**Crystals that contain molybdenum: formation energy and density of states near the Fermi level**

Here are formation energy and density of states near the Fermi level for 6 crystals that contain molybdenum. The calculations used PBEsol and were carried out in ABINIT 10.8.3.

```
crystal	structure	formation energy (eV/atom)	DOS within 0.2 eV of the Fermi level (states/eV per atom)
TaMo5	P2/m	-0.069	0.50
TiMo3N4	P2/m	-0.942	0.42
MoAs	NiAs type	-0.248	0.51
Ti3Ga4Mo3	Amm2	-0.328	0.42
TiTaMo2	Cmm2	-0.038	1.09
CoCuMo6	Pm-3	0.100	1.23
```

A higher formation energy tends to go with a higher density of states near the Fermi level. Compare TaMo5 with MoAs. The formation energy of TaMo5, -0.069 eV/atom, is higher than the -0.248 eV/atom of MoAs. The density of states near the Fermi level of TaMo5, 0.50 states/eV per atom, is lower than the 0.51 states/eV per atom of MoAs. This goes against the tendency.